Electron affinity, minimum direct gap and ionisation energy of films that contain aluminium

Below are the electron affinity, minimum direct gap and ionisation energy for 16 films that contain aluminium, calculated with r2SCAN as implemented in VASP. Before these calculations, all structures had been relaxed with PBE.

| crystal | crystal structure | film | electron affinity (eV) | minimum direct gap (eV) | ionisation energy (eV) |
|---|---|---|---|---|---|
| AlGa2In2P5(11-20) | R3m | 6.0 Å | 4.8 | 0.98 | 5.641 |
| GaAlSb2(11-20) | R3m | 6.6 Å | 4.7 | 0.52 | 4.967 |
| Al3AsP2(11-20) | P3m1 | 9.9 Å | 4.6 | 1.38 | 5.826 |
| AlP(110) | zinc blende | 11.7 Å | 4.4 | 2.01 | 6.005 |
| Al5AsP4(11-20) | R3m | 7.8 Å | 4.3 | 1.79 | 5.933 |
| GaAlP2(11-20) | R3m | 7.8 Å | 4.2 | 2.01 | 5.851 |
| Al5As4P(100) | Imm2 | 8.0 Å | 4.2 | 1.61 | 5.736 |
| Al4Ga2As3P3(100) | – | 8 Å, P at the surface | 4.1 | 1.92 | 5.683 |
| Al2GaSb3(11-20) | P3m1 | 8.8 Å | 4.0 | 1.39 | 4.991 |
| AlGa2As3(11-20) | P3m1 | 8.1 Å | 4.0 | 1.67 | 5.372 |
| Al3GaPN3(11-20) | P3m1 | 5.0 Å | 3.8 | 1.67 | 5.323 |
| Al2AsP(11-20) | P3m1 | 11.9 Å | 3.8 | 2.00 | 5.765 |
| Al2Ga2InSb5(11-20) | R3m | 4.5 Å | 3.8 | 1.62 | 5.173 |
| AlAs(11-20) | wurtzite | 4.0 Å | 3.6 | 2.45 | 5.964 |
| AlIn4As4P(11-20) | R3m | 4.3 Å | 3.5 | 2.06 | 5.524 |
| AlN(10-10) | wurtzite | 13.5 Å | 2.7 | 3.28 | 5.843 |

The minimum direct gap is largest for AlN(10-10), at 3.28 eV, and smallest for GaAlSb2(11-20), at 0.52 eV. There is a general tendency for the minimum direct gap to be smaller where the electron affinity is larger, with some exceptions. This does not hold for AlP(110) and Al2Ga2InSb5(11-20): the electron affinity of AlP(110) is larger (4.4 eV compared with 3.8 eV), but its minimum direct gap is larger, 2.01 eV against 1.62 eV. Taking only the 3 crystals that contain antimony, the average minimum direct gap is 1.18 eV, compared with 1.91 eV for those that do not.